**Computed values of maximum shift of a host atom and outward shift of the neighbours for point defects in crystals that contain tellurium**

Calculated values of maximum shift of a host atom and outward shift of the neighbours are given below for 10 point defects in crystals that contain tellurium. All were obtained with rev-vdW-DF2 using VASP.

```
crystal     crystal structure                                                     defect  max. shift of a host atom (Å)  mean outward shift of neighbours (Å)
WMo3Te3Se5               P3m1          Se-on-Te antisite (site 1 of 3), cell of 36 atoms                          0.052                                  −0.1
PtTeSe                   P3m1                        Pt-on-Se antisite, cell of 27 atoms                          0.257                                   0.0
W2TeSe2S                 P3m1  Se-on-W antisite (next to 3 S and 3 Se), cell of 24 atoms                          0.186                                   0.1
WMoTe4                   Pmma                                W vacancy, cell of 23 atoms                          0.112                                  −0.1
W2Te3Se                  P3m1                 Te vacancy (site 3 of 3), cell of 23 atoms                          0.239                                  −0.2
SnPbTeSe               P4/nmm                        Pb-on-Te antisite, cell of 32 atoms                          0.094                                   0.0
VFeTe4                  P-6m2                               Fe vacancy, cell of 23 atoms                          0.246                                   0.0
In2TeSe                Pmn2_1          Se-on-Te antisite (site 1 of 2), cell of 32 atoms                          0.078                                  −0.1
YInGe2Te5                P3m1        Te vacancy (next to 3 Ge and 3 Y), cell of 35 atoms                          0.175                                   0.0
GeSb2Te4                  R3m                 Sb vacancy (site 1 of 2), cell of 27 atoms                          0.278                                  −0.1
```

The largest maximum shift of a host atom in the table is found for the Sb vacancy in GeSb2Te4 (0.278 Å), the smallest for the Se-on-Te antisite in WMo3Te3Se5 (0.052 Å). The outward shift of the neighbours and the maximum shift of a host atom do not appear to be related in any clear way here.